We calculate the density, formation energy and volume per atom of 13 crystals of three elements. We use PBE and run the calculations in CP2K. The table below shows the results. Mean atomic mass is a property of the formula. It is not an output of the calculations.

| crystal | mean atomic mass (u) | density (g/cm³) | formation energy (eV/atom) | volume per atom (Å³) |
|---|---|---|---|---|
| TiSiC2 (R3m) | 25 | 3.5 | −0.110 | 11.80 |
| MgZn5S6 (Pmm2) | 45 | 3.6 | −0.926 | 20.83 |
| Ge3P2N2 (Pm) | 44 | 4.4 | 0.208 | 16.73 |
| TiPdSi4 (R-3m) | 44 | 4.6 | −0.277 | 16.16 |
| Ge4SeS3 (C2/m) | 58 | 4.6 | −0.245 | 20.86 |
| Ti2CN (P3m1) | 30 | 5.1 | −1.356 | 9.90 |
| Ni2SiGe (P2_1/m) | 55 | 6.9 | −0.363 | 13.12 |
| LiZn2Ru (Heusler) | 60 | 7.2 | −0.106 | 13.76 |
| Hg3Te2S (I-4m2) | 148 | 7.3 | −0.140 | 33.78 |
| YTaO4 (P2_1) | 56 | 7.7 | −3.242 | 12.06 |
| Pb3Se2S (I4/mmm) | 135 | 7.7 | −0.559 | 29.03 |
| AlInAu (half-Heusler) | 113 | 8.7 | −0.263 | 21.54 |
| In2Ni3Au (P-6m2) | 100 | 9.7 | −0.107 | 17.24 |

The volume per atom ranges from 9.90 Å³ for Ti2CN to 33.78 Å³ for Hg3Te2S. The volume per atom and the mean atomic mass tend to rise together. A larger volume per atom usually goes with a higher mean atomic mass.

An exception is MgZn5S6 against LiZn2Ru: MgZn5S6 has the larger volume per atom of the two (20.83 Å³ against 13.76 Å³), yet its mean atomic mass of 45 u is lower than that of LiZn2Ru (60 u). The 4 crystals that contain sulfur have a mean volume per atom of 26.12 Å³. The others have a mean of 14.70 Å³.